**Calculated maximum zone-centre phonon frequency without LO shift, density and formation energy across crystals that contain tellurium**

For 18 crystals that contain tellurium, we calculate the maximum zone-centre phonon frequency without LO shift, density and formation energy with r2SCAN, running the calculations in the unnamed code, and collect the results in the table below. We take the mean atomic mass straight from each formula rather than from the calculations.

| crystal | max. phonon at Γ, no LO shift (cm⁻¹) | density (g/cm³) | mean atomic mass (u) | formation energy (eV/atom) |
|---|---|---|---|---|
| Na4MgTe2Cl2 (I4/mmm) | 299.1 | 3.2 | 49.15 | -1.3945 |
| Zn2Cd2TeS3 (P3m1) | 323.1 | 4.9 | 72.42 | -0.7196 |
| AlGaTe5 (I-4) | 325.6 | 5.3 | 104.96 | -0.3490 |
| Zn3CdTe4 (Pmm2) | 183.5 | 5.6 | 102.37 | -0.5565 |
| ZnCdTe2 (Pmc2_1) | 175.9 | 5.7 | 108.25 | -0.5532 |
| Ga2Cu2Te3S (C2) | 301.0 | 5.7 | 85.17 | -0.4119 |
| GaInTe2 (I4/mcm) | 225.5 | 5.9 | 109.94 | -0.3596 |
| Ag2GeTe3 (Cmc2_1) | 232.4 | 5.9 | 111.86 | -0.0867 |
| Cd2PbTe2Se (Cm) | 174.0 | 6.0 | 127.70 | -0.5135 |
| Zn3HgTe2Se2 (P3m1) | 219.7 | 6.2 | 101.23 | -0.5245 |
| SrReTeO6 (P312) | 708.3 | 6.2 | 55.27 | -1.8185 |
| Zn4Hg2Te3Se3 (P3m1) | 228.7 | 6.4 | 106.87 | -0.5023 |
| Sn5PbTe6 (C2/m) | 117.8 | 6.6 | 130.53 | -0.3013 |
| HgZnTe2 (P3m1) | 168.8 | 6.8 | 130.29 | -0.3531 |
| MgHg4Te5 (I-4m2) | 258.7 | 6.9 | 146.47 | -0.3620 |
| Cu2HgPbTe4 (I-42m) | 162.4 | 7.0 | 130.66 | -0.1564 |
| Zr3Te2S (R32) | 254.5 | 7.0 | 93.49 | -1.2094 |
| PdTe (NiAs type) | 165.7 | 8.9 | 117.01 | -0.3563 |

Between Sn5PbTe6, at 117.8 cm⁻¹, and SrReTeO6, at 708.3 cm⁻¹, lie the maximum zone-centre phonon frequencies without LO shift of all the other crystals. Crystals with a higher maximum zone-centre phonon frequency without LO shift mostly have a lower mean atomic mass. Compare MgHg4Te5 with ZnCdTe2. The maximum zone-centre phonon frequency without LO shift is higher for MgHg4Te5, 258.7 cm⁻¹ against 175.9 cm⁻¹, and still the mean atomic mass of MgHg4Te5 is higher: 146.47 u against 108.25 u.